Below are density of states near the Fermi level and volume per atom for 14 crystals that contain niobium. Every value is a calculated result. The calculations used SCAN+rVV10 and were run in VASP 6.6.1.

```
crystal   structure  DOS within 0.2 eV of the Fermi level (states/eV per atom)  volume per atom (Å³)
Li2NbF6       P-31m                                                        1.4                10.365
NbV5C3         P31m                                                        0.4                11.241
Zr3NbC4        Cmmm                                                        0.2                12.462
Ti5NbC3        P31m                                                        0.8                13.203
NbAl5Ni2     I4/mmm                                                        0.3                13.617
Ta5NbC3        P31m                                                        0.2                13.619
NbMoSi4      P4/mmm                                                        0.2                13.884
NbAl5Ir2     I4/mmm                                                        0.1                14.582
NbAl5Pt2     I4/mmm                                                        0.4                15.003
MgNbPt2      P4/mmm                                                        0.3                15.242
Hf5NbC3        P31m                                                        0.7                15.596
TaNb2W5      I4/mmm                                                        0.4                16.239
NbMo           Cmmm                                                        0.6                16.484
Ta3Nb         Fm-3m                                                        1.3                17.539
```

The volume per atom does not follow the density of states near the Fermi level in any clear way here. The largest volume per atom in the table is that of Ta3Nb, 17.539 Å³. The smallest is that of Li2NbF6, 10.365 Å³. Averaged over the 3 crystals that contain tantalum, the volume per atom is 15.799 Å³. Averaged over the others, it is 13.789 Å³.